**Table of distance to the site's neighbours and change in volume per atom for point defects in crystals that contain sulfur**

We calculated the distance to the site's neighbours and change in volume per atom of 9 point defects in crystals that contain sulfur. The method was MACE-MPA-0+D3(BJ), and the program was MACE. The results are in the table.

\begin{tabular}{lrrrr}
\hline
crystal & crystal structure & defect & mean distance to neighbours (Å) & change in volume (\%) \\
\hline
GaInS2 & P-6m2 & 12.5\% Cd & 2.5831 & -1.11 \\
Ge4SeS7 & P3m1 & 3.57\% P & 2.4139 & -0.82 \\
Ce2ZrS6 & P-3m1 & Y-doped, cell of 36 atoms & 2.8167 & -0.44 \\
MoTeS & P-3m1 & 8.33\% Re & 2.6988 & -0.42 \\
Sr2SnS4 & Ama2 & 6.25\% Cl & 2.5099 & -0.26 \\
Sb4Se3S3 & Pmc2\_1 & As-doped, cell of 40 atoms & 2.9367 & -0.18 \\
In2SeS & R3m & As-doped, cell of 32 atoms & 2.6096 & 0.53 \\
GaInSeS & P3m1 & Zn-doped, cell of 32 atoms & 2.4459 & 0.75 \\
GaS & R-3m & Pb-doped, cell of 28 atoms & 2.6322 & 1.64 \\
\hline
\end{tabular}

No clear pattern connected change in volume per atom with distance to the site's neighbours among these crystals. The change in volume per atom was largest for Pb-doped GaS (1.64 %) and smallest for GaInS2 with 12.5% Cd (-1.11 %).